The table below lists the mean nearest-neighbour distance and formation energy of 11 crystals of space group Pmm2, all calculated with PET-MAD-S 1.6 in UPET.

| crystal | mean nearest-neighbour distance (Å) | formation energy (eV/atom) |
|---|---|---|
| Mg2ZnHgTe3S | 2.6012 | −0.8110 |
| TiWCN | 2.1566 | −0.7579 |
| TaNb3C4 | 2.2291 | −0.5967 |
| GaInAsP | 2.4587 | −0.3995 |
| TlCuSeS | 2.4083 | −0.3233 |
| Ti2ZnCdSe2C2 | 2.1580 | −0.3014 |
| ZnCuAgPt | 2.5771 | −0.1289 |
| Al2CuAg | 2.6666 | −0.0458 |
| LuTiNbAl | 2.9103 | −0.0416 |
| Pb11Bi | 3.4846 | 0.0258 |
| Al3GaSb4 | 2.7066 | 0.0546 |

With 3.4846 Å, Pb11Bi shows the largest mean nearest-neighbour distance of the set, whereas TiWCN, at 2.1566 Å, shows the smallest mean nearest-neighbour distance. On the whole, a higher formation energy goes with a larger mean nearest-neighbour distance in this table. Against this trend, Ti2ZnCdSe2C2 has a higher formation energy than Mg2ZnHgTe3S (−0.3014 eV/atom and −0.8110 eV/atom), but a mean nearest-neighbour distance that is smaller, 2.1580 Å as opposed to 2.6012 Å.